For 12 crystals that contain nickel, the maximum atomic spin moment, degree of spin polarisation near the Fermi level and Fermi velocity were calculated with revPBE using SIESTA. The results are given below. All structures were relaxed with PBE before these calculations.

<table>
<tr><th>crystal</th><th>structure</th><th>max. spin moment of an atom (μB)</th><th>degree of spin polarisation (%)</th><th>mean Fermi velocity (×10⁵ m/s)</th></tr>
<tr><td>AlFeNiRu</td><td>F-43m</td><td>3.0</td><td>63</td><td>2.5</td></tr>
<tr><td>FeNiPt</td><td>P3m1</td><td>2.9</td><td>59</td><td>4.0</td></tr>
<tr><td>FeNi3</td><td>Cu3Au type</td><td>2.9</td><td>59</td><td>3.4</td></tr>
<tr><td>FeCoNi2</td><td>F-43m</td><td>2.8</td><td>72</td><td>2.2</td></tr>
<tr><td>AlFeNi2</td><td>P4/mmm</td><td>2.8</td><td>53</td><td>3.2</td></tr>
<tr><td>FeCo2Ni</td><td>R-3m</td><td>2.5</td><td>72</td><td>2.6</td></tr>
<tr><td>CoNiPd2</td><td>Cm</td><td>2.0</td><td>78</td><td>2.5</td></tr>
<tr><td>Co2NiIr</td><td>R-3m</td><td>1.8</td><td>50</td><td>2.8</td></tr>
<tr><td>VNi2Pb</td><td>Heusler</td><td>1.7</td><td>47</td><td>1.7</td></tr>
<tr><td>Co2NiCu</td><td>R-3m</td><td>1.7</td><td>69</td><td>3.2</td></tr>
<tr><td>NiRh2Sn</td><td>Heusler</td><td>0.7</td><td>77</td><td>1.8</td></tr>
<tr><td>AlNi3</td><td>Cu3Au type</td><td>0.2</td><td>29</td><td>2.2</td></tr>
</table>

At 78 %, the degree of spin polarisation near the Fermi level of CoNiPd2 is the highest in the set. That of AlNi3, 29 %, is the lowest. No consistent relation between the maximum atomic spin moment and the degree of spin polarisation near the Fermi level is apparent here. Averaged over the 3 crystals that contain aluminium, the degree of spin polarisation near the Fermi level is 48 %, against 65 % for the rest.